Each of the 11 crystals of space group P4/nmm that contain nitrogen in the table has been treated with PBE in Quantum ESPRESSO, and the formation energy and lattice parameter a given there are the results of these calculations.

\begin{tabular}{lrr}
\hline
crystal & formation energy (eV/atom) & a (Å) \\
\hline
AlRuN & 0.3058 & 2.7125 \\
RuWN & -0.0236 & 2.8292 \\
CrWN & -0.1445 & 2.9727 \\
TaAlN & -0.5786 & 2.9471 \\
NbAlN & -0.5791 & 2.9675 \\
VAlN & -0.6066 & 2.8658 \\
NbCrN & -0.7809 & 3.0236 \\
TaVN & -0.8691 & 3.0679 \\
LaNiBN & -0.9413 & 3.7411 \\
SrZnNF & -1.5192 & 3.7196 \\
HfTiN2 & -1.7123 & 3.1279 \\
\hline
\end{tabular}

No crystal in the table exceeds LaNiBN in lattice parameter a (3.7411 Å), and none falls below AlRuN (2.7125 Å). Where the formation energy is higher, the lattice parameter a is usually smaller.

A comparison of CrWN with VAlN runs the other way. With -0.1445 eV/atom against -0.6066 eV/atom, the formation energy of CrWN is higher, while its lattice parameter a, 2.9727 Å against 2.8658 Å, is larger. Along VAlN 2.8658 Å, NbAlN 2.9675 Å, TaAlN 2.9471 Å, where only one element changes as one goes down its group, the lattice parameter a follows no single direction. Splitting the table, one finds a mean lattice parameter a of 2.8732 Å among the 4 crystals that contain aluminium and of 3.2117 Å among the others.